This entry collects maximum gap near the Fermi level, substitution energy and change in volume per atom for 9 point defects in crystals that contain aluminium. None of the values is measured: I calculated all of them in VASP 6.6.1 with PBEsol.

```
crystal      crystal structure                                                                 defect  max. gap near the Fermi level (eV)  substitution energy (eV)  change in volume (%)
AlH6ClO4                  C2/c                                             Se-doped, cell of 48 atoms                               3.617                     3.256                   1.2
GaAl3N4                   P3m1                                             Si-doped, cell of 32 atoms                               3.373                     0.784                  -0.3
AlInO3                     R32                                             Sn-doped, cell of 40 atoms                               2.174                     1.329                   0.8
ScAlIn2O6                P-6m2                                             Cl-doped, cell of 30 atoms                               1.837                     4.407                   4.9
GaAlP2                    P3m1                                             Si-doped, cell of 36 atoms                               1.169                     2.390                   0.6
Al2SbAs                   C222                                             Ga-doped, cell of 24 atoms                               0.949                     0.137                  -0.1
Al2Ga3As2P3                R3m                                             Zn-doped, cell of 30 atoms                               0.877                     0.774                  -0.3
Al2AsP                      Cm  Ga-doped, −3.6% biaxial strain in the (11-20) plane, cell of 36 atoms                               0.667                     0.343                  -0.1
ScAlN2                   P-3m1                                             Ga-doped, cell of 48 atoms                               0.229                     2.326                   0.5
```

Among the crystals that contain oxygen, 3 in all, the change in volume per atom averages 2.3 %. The remaining crystals average 0.0 %. I see a general tendency for the substitution energy to be higher in crystals whose change in volume per atom is larger. The substitution energy of Ga-doped Al2SbAs is lower than that of Si-doped GaAl3N4 (0.137 eV against 0.784 eV), even though Ga-doped Al2SbAs has the larger change in volume per atom (-0.1 % against -0.3 %). The defect energies are for neutral defects, with atoms exchanged with the pure elements.